## The densities of states near the Fermi level of crystals of space group Imm2

This table brings together 8 crystals of space group Imm2 and their densities of states near the Fermi level. The numbers come from PW91 calculations run in GPAW. The atomic positions and cell shapes were relaxed in advance, using PBE. Unlike the other columns, the mean atomic mass needs no calculation: it comes straight from the formula.

```
crystal       DOS within 0.2 eV of the Fermi level (states/eV per atom)  mean atomic mass (u)
ZrTiNbN3                                                            0.4                  45.7
Si2Ge2SnC                                                           0.0                  55.4
PdPtCl8                                                             0.5                  58.5
PdPtBr8                                                             0.9                  94.1
TaNbAsP                                                             0.2                  94.9
SrZrAu2Se4                                                          0.1                 111.1
ZrAu2PbSe4                                                          0.2                 126.0
In2Ag2Au3Sn2                                                        0.4                 141.5
```

In this table, the density of states near the Fermi level and the mean atomic mass show no clear relation to each other. The density of states near the Fermi level ranges from 0.0 states/eV per atom for Si2Ge2SnC up to 0.9 states/eV per atom for PdPtBr8.